# Table of calculated maximum shift of a host atom, outward shift of the neighbours and density of states near the Fermi level for tin vacancies

The following table summarizes the maximum shift of a host atom, outward shift of the neighbours and density of states near the Fermi level calculated for 13 tin vacancies, where every calculation used PBE+D3(BJ) in VASP.

| crystal | crystal structure | defect | max. shift of a host atom (Å) | mean outward shift of neighbours (Å) | DOS within 0.4 eV of the Fermi level (states/eV per atom) |
|---|---|---|---|---|---|
| GeSn3Se8 | C2/m | Sn vacancy (site 1 of 2), cell of 23 atoms | 0.9 | −0.34 | 0.260 |
| Sn2TeS3 | P3m1 | Sn vacancy (next to 3 S and 3 Te), cell of 23 atoms | 1.0 | 0.02 | 0.175 |
| NbSnS4 | P2/m | Sn vacancy, cell of 23 atoms | 0.3 | −0.02 | 0.169 |
| Sn2TeSeS2 | P3m1 | Sn vacancy (next to 3 Se and 3 Te), −0.75% biaxial strain in the (0001) plane, cell of 23 atoms | 0.7 | −0.25 | 0.253 |
| PtSnSe3S | P3m1 | Sn vacancy, cell of 23 atoms | 0.1 | −0.01 | 0.472 |
| TiSn2Se6 | R-3 | Sn vacancy, cell of 35 atoms | 0.3 | −0.02 | 0.560 |
| TiSn3S8 | Pm | Sn vacancy (site 3 of 3), cell of 23 atoms | 1.9 | −0.03 | 0.077 |
| TaSnS4 | P-3m1 | Sn vacancy, cell of 23 atoms | 0.0 | −0.02 | 0.640 |
| TiNbSnS6 | P3m1 | Sn vacancy, cell of 35 atoms | 1.1 | −0.08 | 0.326 |
| Mo2Sn2SeS7 | Pm | Sn vacancy (next to 6 S), cell of 23 atoms | 0.2 | −0.07 | 0.456 |
| TaSnSe2S2 | P3m1 | Sn vacancy, cell of 23 atoms | 1.1 | −0.11 | 0.329 |
| TaSnSe4 | P-3m1 | Sn vacancy, cell of 23 atoms | 0.1 | −0.12 | 0.628 |
| ReMoSn2S8 | P3m1 | Sn vacancy (site 1 of 2), cell of 35 atoms | 0.3 | −0.17 | 0.443 |

In general, a larger maximum shift of a host atom goes along with a lower density of states near the Fermi level in this set. For the Sn vacancy in TaSnSe2S2 and the Sn vacancy in NbSnS4 the tendency does not hold. With 1.1 Å, the maximum shift of a host atom of the Sn vacancy in TaSnSe2S2 is larger than the 0.3 Å of the Sn vacancy in NbSnS4, yet its density of states near the Fermi level, 0.329 states/eV per atom, is higher than 0.169 states/eV per atom. A mean density of states near the Fermi level of 0.532 states/eV per atom is found for the 3 crystals that contain tantalum, against 0.319 states/eV per atom for the remaining crystals.